# Table of formation energy and band gap: crystals of space group R3m that contain selenium

Calculated with PBE in CP2K: formation energy and band gap of 11 crystals of space group R3m that contain selenium. Unlike the other columns, the mean atomic mass needs no calculation. The formula fixes it.

| crystal | mean atomic mass (u) | formation energy (eV/atom) | band gap (eV) |
|---|---|---|---|
| InTl3CdAs4Se | 122 | -0.090 | 0.000 |
| Cu5Se2S3 | 57 | -0.183 | 0.000 |
| AgSnTeSe | 108 | -0.241 | 0.000 |
| ZnHgSe2 | 106 | -0.444 | 0.000 |
| Cd5Te3Se2 | 110 | -0.505 | 0.191 |
| Cd7Te5Se2 | 113 | -0.506 | 0.228 |
| Zn5TeSe2S2 | 68 | -0.704 | 0.177 |
| NaCrSeS | 47 | -0.942 | 1.002 |
| KCrSeS | 51 | -0.946 | 1.098 |
| LiCrSeS | 42 | -0.975 | 0.956 |
| CaMg2HgSe4 | 76 | -1.066 | 0.595 |

Sorting by band gap brings out an inverse trend. A larger band gap generally means a lower formation energy. Against the trend, NaCrSeS has a larger band gap than CaMg2HgSe4, 1.002 eV against 0.595 eV, and a formation energy that is higher, -0.942 eV/atom against -1.066 eV/atom.

Usually, PBE gives band gaps smaller than those measured.